# Density of states near the Fermi level, maximum atomic spin moment, change in volume per atom and distance to the site's neighbours of point defects in crystals that contain silicon

For 10 point defects in crystals that contain silicon we calculated the density of states near the Fermi level, maximum atomic spin moment, change in volume per atom and distance to the site's neighbours with PBE, using the unnamed plane-wave code, and the results are collected in the table below.

```
crystal     crystal structure                      defect  DOS within 0.4 eV of the Fermi level (states/eV per atom)  max. spin moment of an atom (μB)  change in volume (%)  mean distance to neighbours (Å)
SiGe4Sn3                 P3m1  Mn-doped, cell of 32 atoms                                                      0.158                             3.338                   0.5                            2.587
VSi3C4                   P3m1   N-doped, cell of 32 atoms                                                      0.265                             0.000                  -0.7                            1.934
Co2NiSi6                P-3m1                      25% Mn                                                      0.324                             1.351                   1.4                            2.380
HfTiSi2                P2_1/m  Mn-doped, cell of 32 atoms                                                      0.423                             2.791                  -1.3                            2.632
V3Co2NiSi3               P3m1  Pd-doped, cell of 36 atoms                                                      0.539                             0.529                   1.5                            2.496
V2CoNiSi2               P-4m2  Cr-doped, cell of 24 atoms                                                      0.638                             2.683                   0.2                            2.597
TiCoSi                  P-62m  As-doped, cell of 27 atoms                                                      0.766                             0.000                   0.4                            2.528
LuMnCoSi2               I-4m2  Ti-doped, cell of 25 atoms                                                      0.780                             2.180                  -2.0                            3.024
BaSc4Si3               P4/mmm                    12.5% Mn                                                      0.825                             3.640                  -2.5                            2.975
V5Si3                P6_3/mcm   W-doped, cell of 32 atoms                                                      0.964                             0.080                   1.0                            2.529
```

There is a general tendency for the distance to the site's neighbours to be larger where the maximum atomic spin moment is larger. Mn-doped SiGe4Sn3 and Ti-doped LuMnCoSi2 run against this tendency. Although the maximum atomic spin moment of Mn-doped SiGe4Sn3 is larger, 3.338 μB as against 2.180 μB, its distance to the site's neighbours (2.587 Å) is smaller than that of Ti-doped LuMnCoSi2 (3.024 Å). For the 4 crystals that contain vanadium, the mean maximum atomic spin moment comes to 0.823 μB, and for the rest it comes to 2.217 μB.